**Table of maximum shift of a host atom and defect formation energy, point defects in crystals that contain arsenic**

The table holds calculated maximum shift of a host atom and defect formation energy of 12 point defects in crystals that contain arsenic. Method: r2SCAN. Program: unnamed code.

```
crystal     crystal structure                                             defect  max. shift of a host atom (Å)  defect formation energy (eV)
CdGeAs2                 I-42d                Ge-on-As antisite, cell of 32 atoms                          0.056                         1.180
PtSbAs                  P2_13                Sb-on-As antisite, cell of 48 atoms                          0.117                         0.304
BaPd2As2               P4/mmm                   H interstitial, cell of 31 atoms                          0.134                         0.072
In4SbAs2P                P3m1  Sb-on-As antisite (site 1 of 2), cell of 32 atoms                          0.137                         0.473
In5As2P2N                 R3m  In-on-As antisite (site 2 of 2), cell of 30 atoms                          0.288                         2.173
GaB2As2N                 P3m1                 B-on-Ga antisite, cell of 54 atoms                          0.288                         1.992
Li3AsO4                Pmn2_1          O vacancy (site 3 of 3), cell of 31 atoms                          0.305                         3.444
Ga4BSb2As3                R3m                   H interstitial, cell of 41 atoms                          0.640                         0.677
Ga3AsN2                Cmc2_1         Ga vacancy (3-fold site), cell of 35 atoms                          0.699                         4.969
Ga4AsP3                  Amm2                   P interstitial, cell of 33 atoms                          0.782                         3.857
GaInAs2                  P3m1         As vacancy (site 3 of 6), cell of 47 atoms                          0.882                         3.054
GaIn2SbAs2               P3m1                  As interstitial, cell of 37 atoms                          0.945                         2.571
```

Where the maximum shift of a host atom is larger, the defect formation energy is mostly higher too. Compare the As interstitial in GaIn2SbAs2 and the Ga vacancy in Ga3AsN2. For the As interstitial in GaIn2SbAs2, the maximum shift of a host atom is 0.945 Å, for the Ga vacancy in Ga3AsN2 it is 0.699 Å. So the maximum shift of a host atom of the As interstitial in GaIn2SbAs2 is larger. But the defect formation energy of the As interstitial in GaIn2SbAs2, 2.571 eV, is lower than that of the Ga vacancy in Ga3AsN2, 4.969 eV. The H interstitial in Ga4BSb2As3 and the In-on-As antisite in In5As2P2N form a further exception. The H interstitial in Ga4BSb2As3 has the larger maximum shift of a host atom (0.640 Å, with 0.288 Å for the In-on-As antisite in In5As2P2N). Its defect formation energy is nevertheless lower (0.677 eV, with 2.173 eV for the In-on-As antisite in In5As2P2N). Defect energies are given for neutral defects. Atoms are exchanged with the pure elements.